This table holds bulk modulus, minimum direct gap, elastic constant C11 and shear modulus of 12 crystals that contain iodine, each computed with PBEsol using VASP 6.6.1.

```
crystal        structure  bulk modulus (GPa)  minimum direct gap (eV)  C11 (GPa)  shear modulus (GPa)
Cs2TeI6            Fm-3m                11.7                    1.526       17.3                  6.0
AgI          zinc blende                34.4                    1.201       39.0                  6.4
Na3Ag3I2O2         P-4m2                46.1                    1.476       60.1                 15.9
Cu2HgI4            P-42m                23.0                    0.371       32.9                 10.2
LuBi2IO4          P4/mmm                76.2                    1.832      168.7                 43.5
BaIF              P4/nmm                33.8                    3.770       61.0                 17.2
CsRbHfI6           F-43m                11.2                    2.001       16.5                  5.9
LiSe3I              P6_3                 6.1                    1.430       11.7                  2.9
Ca2BiI              P3m1                25.9                    1.478       40.7                  5.1
Cs3RbIBrCl2       P4/mmm                12.6                    4.121       29.4                  5.9
In3IBr2            P-6m2                18.5                    0.720       18.9                  4.6
CsTlICl             P4mm                11.9                    2.459       23.5                  4.1
```

Crystals with a higher bulk modulus mostly have a higher elastic constant C11. Not every pair follows this. For AgI the bulk modulus is 34.4 GPa, for BaIF it is 33.8 GPa, yet the elastic constant C11 of AgI, at 39.0 GPa, is lower than the 61.0 GPa of BaIF.